The table lists the bulk modulus, lattice parameter c and Young's modulus of 11 crystals of space group P3 that contain nitrogen, which I calculated with MACE-MPA-0 in MACE.

| crystal | bulk modulus (GPa) | c (Å) | Young's modulus (GPa) |
|---|---|---|---|
| Hf3W2MoN6 | 251 | 5.98 | 119 |
| Ta2Nb3VN6 | 260 | 5.89 | 223 |
| Sc2AlGa3PN5 | 102 | 5.41 | 126 |
| Zr2HfW3N6 | 245 | 6.04 | 157 |
| Ta3NbV2N6 | 294 | 5.81 | 267 |
| Ta2VN3 | 283 | 5.84 | 254 |
| Ta2WN3 | 290 | 5.94 | 205 |
| Ta3Nb2VN6 | 259 | 5.86 | 223 |
| ZrHf2W3N6 | 243 | 6.03 | 143 |
| Hf3WMo2N6 | 240 | 5.98 | 121 |
| Ta4NbVN6 | 243 | 5.85 | 219 |

Broadly, the bulk modulus rises with the Young's modulus across the table, though not in every case. An exception to this tendency: Ta3Nb2VN6 has a Young's modulus of 223 GPa, above the 205 GPa of Ta2WN3, but its bulk modulus (259 GPa) is lower than that of Ta2WN3 (290 GPa).